I calculated the volume per atom, density and formation energy of 16 crystals of space group Pmm2 that contain oxygen with MACE-MPA-0, using MACE, and collected the results in the following table.

| crystal | volume per atom (Å³) | density (g/cm³) | formation energy (eV/atom) |
|---|---|---|---|
| LiInPb2O6 | 15.547 | 6.8 | −1.17 |
| HfTi2GeO8 | 12.196 | 5.4 | −2.94 |
| TaNbO5 | 14.436 | 5.8 | −2.88 |
| ScTaSn2O6 | 14.640 | 6.3 | −2.46 |
| Ba2ZrTiO6 | 14.505 | 5.8 | −3.30 |
| Sr2ZrTiO6 | 13.805 | 4.9 | −3.31 |
| LiInSn2O6 | 14.291 | 5.3 | −1.64 |
| Ca2ZrSnO6 | 14.342 | 4.5 | −2.78 |
| Hf3SnO8 | 11.394 | 9.5 | −3.17 |
| Ca2ZrTiO6 | 14.311 | 3.7 | −3.27 |
| NaInSO | 21.327 | 3.6 | −1.17 |
| Sr2ScTaO6 | 13.764 | 6.0 | −3.30 |
| HfTiSn2O6 | 14.245 | 6.5 | −2.55 |
| Y2InTlSe2O2 | 29.564 | 4.8 | −1.69 |
| ZrNbPb2O6 | 14.819 | 7.8 | −2.33 |
| HfTiGe2O6 | 13.556 | 5.7 | −2.40 |

No clear relation between density and volume per atom could be seen in this table. The density was found by dividing the mean atomic mass by the volume per atom. With the mass in u and the volume in Å³, the result was multiplied by 1.6605 to give g/cm³. The mean density was 6.8 g/cm³ for the 4 crystals that contain hafnium and 5.4 g/cm³ for the remaining ones.